This table lists the density of states near the Fermi level, distance to the site's neighbours and change in volume per atom of 8 silver-doped crystals. The values were calculated with PBEsol in the unnamed code.

```
crystal,crystal structure,defect,DOS within 0.4 eV of the Fermi level (states/eV per atom),mean distance to neighbours (Å),change in volume (%)
Ta2Si,I4/mcm,"Ag-doped, cell of 24 atoms",0.559,3.0147,-0.006
HfNi2Si2,I4/mmm,"Ag-doped, cell of 25 atoms",0.511,2.3912,2.321
MnPt5P,P4/mmm,"Ag-doped, cell of 28 atoms",0.402,2.5453,0.524
CaZnNiP2,I-4m2,"Ag-doped, cell of 25 atoms",0.388,2.5674,3.953
Cu3Pd,Cu3Au type,"Ag-doped, cell of 32 atoms",0.340,2.6056,0.492
RuB2,Pmmn,"Ag-doped, cell of 48 atoms",0.280,2.2684,0.860
CuAu,P4/mmm,"Ag-doped, cell of 32 atoms",0.278,2.7272,-0.070
NiSi2,fluorite,"Ag-doped, cell of 24 atoms",0.249,2.4721,0.699
```

The columns for change in volume per atom and distance to the site's neighbours show a trend. The distance to the site's neighbours mostly decreases as the change in volume per atom increases. The trend does not hold for Ag-doped CaZnNiP2 and Ag-doped RuB2. Ag-doped CaZnNiP2 has a change in volume per atom of 3.953 %, while Ag-doped RuB2 has 0.860 %. However, Ag-doped CaZnNiP2 has a distance to the site's neighbours of 2.5674 Å, which is larger than the 2.2684 Å of Ag-doped RuB2. Of the crystals in the table, 3 contain nickel. Their mean change in volume per atom is 2.324 %. The mean change in volume per atom of all others is 0.360 %.